**Calculated ionisation energy, band gap and electron affinity for sheets that contain sulfur**

What follows are calculated ionisation energy, band gap and electron affinity for 6 sheets that contain sulfur. I did the calculations in SIESTA at the vdW-DF2 level. The structures themselves come from an earlier relaxation with PBE+D3(BJ).

```json
[
  {"crystal": "HfS3", "form": "single layer", "ionisation energy (eV)": 6.228, "band gap (eV)": 1.178, "electron affinity (eV)": 5.05},
  {"crystal": "MoSeS", "form": "single layer", "ionisation energy (eV)": 5.794, "band gap (eV)": 1.588, "electron affinity (eV)": 4.21},
  {"crystal": "W4MoS10", "form": "single layer", "ionisation energy (eV)": 6.116, "band gap (eV)": 1.879, "electron affinity (eV)": 4.24},
  {"crystal": "In3Se2S", "form": "2 layers", "ionisation energy (eV)": 5.889, "band gap (eV)": 1.135, "electron affinity (eV)": 4.75},
  {"crystal": "ZrHfS4", "form": "2 layers", "ionisation energy (eV)": 6.585, "band gap (eV)": 1.065, "electron affinity (eV)": 5.52},
  {"crystal": "Ga2SeS", "form": "2 layers", "ionisation energy (eV)": 5.838, "band gap (eV)": 1.788, "electron affinity (eV)": 4.05}
]
```

- I get the largest band gap for W4MoS10 (1.879 eV) and the smallest band gap for ZrHfS4 (1.065 eV).
- I see a general trend: a larger electron affinity usually comes with a smaller band gap.
- HfS3 and In3Se2S don't fit the trend. Although HfS3 has the larger electron affinity (5.05 eV versus 4.75 eV), its band gap is larger: 1.178 eV against 1.135 eV.